Calculated band gaps for crystals of space group P-4m2

For 17 crystals of space group P-4m2, the band gaps were calculated with revPBE in GPAW, and the results are collected below. The geometries were taken from an earlier relaxation with PBE, a method different from the one used here. The mean atomic mass listed here follows from the formula and is not an outcome of the calculations.

\begin{tabular}{lrr}
\hline
crystal & mean atomic mass (u) & band gap (eV) \\
\hline
Ga4BiAs3 & 89 & 0.000 \\
Ga4Sb3As & 90 & 0.000 \\
HfSnO4 & 60 & 1.843 \\
HfTiO4 & 48 & 2.410 \\
Zn2SeS & 60 & 1.601 \\
InAuSb2 & 139 & 0.000 \\
HfSn3O8 & 55 & 1.248 \\
In4Sb3As & 112 & 0.000 \\
HfGeO4 & 53 & 1.011 \\
HfSiO4 & 45 & 2.308 \\
GaAlSb2 & 85 & 0.439 \\
B4Sb3As & 60 & 0.685 \\
InAlSb2 & 96 & 0.350 \\
Zr3HfO8 & 48 & 3.967 \\
HfTiTe4 & 123 & 0.000 \\
Fe3Co3Pt2 & 92 & 0.000 \\
InBSb2 & 92 & 0.000 \\
\hline
\end{tabular}

Crystals with a higher mean atomic mass tend to have a smaller band gap. InAlSb2 and Ga4BiAs3 provide a counterexample. The mean atomic mass of InAlSb2 is higher (96 u against 89 u), but the band gap of InAlSb2 is larger (0.350 eV against 0.000 eV). A mean band gap of 2.131 eV belongs to the 6 crystals that contain oxygen, and one of 0.280 eV to all the others. The series HfSiO4 2.308 eV, HfGeO4 1.011 eV, HfSnO4 1.843 eV changes only one element, each time for the next one down the group, but the band gap goes up at some steps and down at others. As is usual for revPBE, the calculated band gaps are likely to be somewhat smaller than the measured values.